Using SevenNet with SevenNet-l3i5+D3(BJ), we obtained the Poisson's ratio, maximum zone-centre phonon frequency without LO shift and elastic constant C44 of 10 crystals that contain lead, listed below.

<table>
<tr><th>crystal</th><th>structure</th><th>Poisson's ratio</th><th>max. phonon at Γ, no LO shift (cm⁻¹)</th><th>C44 (GPa)</th></tr>
<tr><td>HfTiPb2O6</td><td>P4mm</td><td>0.3138</td><td>761.0</td><td>39</td></tr>
<tr><td>LaTaPb2O6</td><td>R-3</td><td>0.3456</td><td>739.1</td><td>42</td></tr>
<tr><td>TiSnPb2O6</td><td>P4mm</td><td>0.2863</td><td>731.5</td><td>50</td></tr>
<tr><td>TaAlPb2O6</td><td>P4/mmm</td><td>0.2653</td><td>725.0</td><td>99</td></tr>
<tr><td>Ba2TiPbO6</td><td>Fm-3m</td><td>0.2638</td><td>708.9</td><td>81</td></tr>
<tr><td>Ba2SnPbO6</td><td>Fm-3m</td><td>0.2559</td><td>671.3</td><td>71</td></tr>
<tr><td>TiZn2PbO6</td><td>R3</td><td>0.3441</td><td>656.6</td><td>50</td></tr>
<tr><td>TiPbBr6</td><td>P312</td><td>0.3618</td><td>231.2</td><td>3</td></tr>
<tr><td>SnPbBr6</td><td>P312</td><td>0.3627</td><td>202.7</td><td>2</td></tr>
<tr><td>CaPb2I6</td><td>P3m1</td><td>0.3049</td><td>181.0</td><td>4</td></tr>
</table>

At the two ends of the Poisson's ratio range sit SnPbBr6, with 0.3627, and Ba2SnPbO6, with 0.2559. As a general tendency, the Poisson's ratio is lower in crystals whose elastic constant C44 is higher. An exception appears for LaTaPb2O6 and CaPb2I6, where LaTaPb2O6 has the higher elastic constant C44 (42 GPa against 4 GPa) but a higher Poisson's ratio (0.3456 against 0.3049). For the 7 crystals that contain oxygen, the Poisson's ratio averages 0.2964. The other crystals average 0.3431.